**Crystals of space group C222 that contain phosphorus, calculated lattice parameter c and lattice parameter b**

Calculations with PET-MAD-S 1.6 in UPET gave the lattice parameter c and lattice parameter b of 6 crystals of space group C222 that contain phosphorus, which are listed here.

```
crystal,c (Å),b (Å)
Al3AsP2,5.543,16.63
Ga2In4As4PN,5.734,17.24
In6AsP5,5.943,17.80
In3AsP2,5.976,17.90
In3As2P,6.033,18.10
In3SbP2,6.140,18.28
```

For all crystals listed, the order of the lattice parameter c is identical to the order of the lattice parameter b.